Calculated density of states near the Fermi level and work function of films with (001) faces

For this exercise we took 18 films with (001) faces and calculated their density of states near the Fermi level and work function with LDA, using GPAW. The results are in the table. The structures used here came from an earlier relaxation with r2SCAN.

| crystal | crystal structure | film | DOS within 0.2 eV of the Fermi level (states/eV per atom) | work function (eV) |
|---|---|---|---|---|
| AlMoB(001) | Cmcm | 6.2 Å | 0.70 | 4.6 |
| Hf2Ta3(001) | C2/m | 14.5 Å | 1.25 | 3.6 |
| Cd(001) | I4/mmm | 13.0 Å | 0.40 | 4.2 |
| TaC(001) | rock salt | 11.1 Å | 0.33 | 4.1 |
| MgZn2(001) | C2/c | 9.7 Å | 0.28 | 4.0 |
| In(001) | I4/mmm | 11.3 Å | 0.53 | 4.2 |
| TiRuO4(001) | P2_1/c | 7.3 Å | 0.55 | 5.9 |
| Zr2Cu(001) | I4/mmm | 22.1 Å | 1.12 | 4.2 |
| TiTa2C3(001) | Immm | 14.0 Å | 0.34 | 4.3 |
| LuBi(001) | rock salt | 18.4 Å | 0.15 | 4.3 |
| Sr(001) | bcc | 11.7 Å | 1.54 | 2.6 |
| TiGe2(001) | Fddd | 10.9 Å | 0.77 | 4.4 |
| Hf2NbC3(001) | I4/mmm | 13.6 Å | 0.21 | 3.9 |
| NiSi(001) | P2_13 | 11.2 Å | 0.34 | 4.9 |
| MgAl2Cu(001) | Cmcm | 10.6 Å | 0.47 | 4.4 |
| Ta2NbC3(001) | Cmcm | 8.9 Å | 0.36 | 4.0 |
| PtGe(001) | Pnma | 9.1 Å | 0.44 | 4.9 |
| HfTa2Si6(001) | C222 | 6.6 Å | 0.86 | 4.4 |

Looking down the density of states near the Fermi level column, we found the largest value for Sr(001) (1.54 states/eV per atom) and the smallest for LuBi(001) (0.15 states/eV per atom). Sorting the crystals by density of states near the Fermi level did not put the work function in any clear order. We split the table into two groups. The 4 crystals that contain carbon had a mean density of states near the Fermi level of 0.31 states/eV per atom, and the rest had a mean of 0.67 states/eV per atom.